## Sheets that contain bismuth: ionisation energy, electron affinity and minimum direct gap

Below are the ionisation energy, electron affinity and minimum direct gap of 8 sheets that contain bismuth, each calculated with HSEsol using VASP. The crystal structures were relaxed beforehand with PBEsol.

| crystal | ionisation energy (eV) | electron affinity (eV) | minimum direct gap (eV) |
|---|---|---|---|
| CdBi2S4 | 6.7 | 5.0 | 2.14 |
| LiBiCl4 | 8.1 | 4.4 | 4.06 |
| BiSbTe2S | 5.5 | 4.4 | 1.42 |
| NaBiCl4 | 8.2 | 4.5 | 3.95 |
| BiSbS3 | 6.4 | 5.2 | 1.42 |
| BiCl3 | 8.4 | 4.1 | 4.31 |
| AgBiCl4 | 7.3 | 4.4 | 2.89 |
| BiSbSe3 | 6.0 | 5.0 | 1.32 |

Of all entries, BiCl3 shows the largest minimum direct gap, 4.31 eV. At the other end is BiSbSe3, with 1.32 eV. Where the minimum direct gap is larger, the ionisation energy is usually higher too. Compare LiBiCl4 with NaBiCl4: LiBiCl4 has the larger minimum direct gap (4.06 eV versus 3.95 eV), but an ionisation energy (8.1 eV) that is lower than that of NaBiCl4 (8.2 eV). Averaged over the 4 crystals that contain chlorine, the minimum direct gap is 3.80 eV, against 1.57 eV for the rest.